# Films that contain oxygen compared by surface energy, band gap and work function

Calculations with PBEsol, run in Quantum ESPRESSO, provide the surface energy, band gap and work function of the 10 films that contain oxygen in the table below.

```
crystal,crystal structure,film,surface energy (J/m²),band gap (eV),work function (eV)
RuO2(100),rutile,8.9 Å,1.6,0.00,5.634
IrO2(110),Pa-3,6.9 Å,2.2,0.00,5.277
RuWO5(010),Amm2,9.8 Å,1.0,0.00,5.204
Ga2CO(11-20),P3m1,9.9 Å,1.2,0.00,4.973
TaWO4(110),I4_1md,7.4 Å,1.5,0.00,4.828
TiVO4(100),I-4m2,5.6 Å,0.7,0.00,4.675
NbVO4(010),Pmma,7.8 Å,0.6,0.00,4.038
TaNb3O8(100),Cmmm,6.9 Å,0.9,0.00,4.006
LiNb2O5(010),Pmmn,6.1 Å,1.0,0.00,3.110
Sr2CuO3(001),Immm,18.8 Å,0.7,0.00,2.136
```

Of all entries, IrO2(110) has the highest surface energy, at 2.2 J/m², and NbVO4(010) the lowest surface energy, at 0.6 J/m². The surface energy and the work function tend to rise together: a higher surface energy usually comes with a larger work function. Compare LiNb2O5(010) with TiVO4(100): the surface energy is 1.0 J/m² for LiNb2O5(010) and 0.7 J/m² for TiVO4(100), while the work function is 3.110 eV and 4.675 eV. So the crystal with the higher surface energy here has the smaller work function. The mean surface energy is 0.8 J/m² among the 3 crystals that contain niobium, compared with 1.3 J/m² among the others.